UPET 0.3.1 calculations with PET-OMat-S gave the density and volume per atom of the 16 crystals that contain sulfur set out in the table. No calculation was needed for the mean atomic mass, which is fixed by the formula.

| crystal | density (g/cm³) | volume per atom (Å³) | mean atomic mass (u) |
|---|---|---|---|
| InCo3SnS2 (R-3m) | 7.15 | 15.7 | 67.78 |
| MnPtS2 (C2/m) | 7.20 | 18.1 | 78.53 |
| ZrTi3S8 (Cmmm) | 3.28 | 20.7 | 40.94 |
| Sr2TiIrS6 (I4/m) | 4.81 | 21.0 | 60.77 |
| ZrMoS4 (Cmmm) | 4.12 | 21.2 | 52.57 |
| Zn4SnS5 (R3m) | 4.18 | 21.5 | 54.05 |
| Mg3PbSe2S2 (Cmmm) | 4.75 | 21.9 | 62.77 |
| Ga2AgS4 (I4/mmm) | 3.99 | 22.3 | 53.65 |
| Cd3Se2S (Immm) | 6.40 | 22.8 | 87.87 |
| Mg4Zn4Se3S5 (R3m) | 3.42 | 23.0 | 47.25 |
| In2CuPS2 (I-4m2) | 4.62 | 23.2 | 64.71 |
| AgHgAsS3 (Cc) | 5.62 | 23.6 | 79.93 |
| AgPS3 (C2/m) | 3.13 | 24.9 | 47.00 |
| Zn4Te2SeS (Cm) | 5.08 | 25.7 | 78.47 |
| Rb2LiVS4 (Fddd) | 2.54 | 29.2 | 44.63 |
| Pb4TeSe2S (Cm) | 7.80 | 30.5 | 143.30 |

- On the whole, crystals with a higher mean atomic mass also have a higher density. The tendency is not without exceptions.
- It does not hold for Cd3Se2S against MnPtS2: mean atomic mass 87.87 u against 78.53 u, but density 6.40 g/cm³ against 7.20 g/cm³, so the density of Cd3Se2S is lower.
- The atoms of Cd3Se2S are heavier than those of MnPtS2 but occupy 22.8 Å³ each against 18.1 Å³. The extra room is what makes Cd3Se2S the less dense crystal.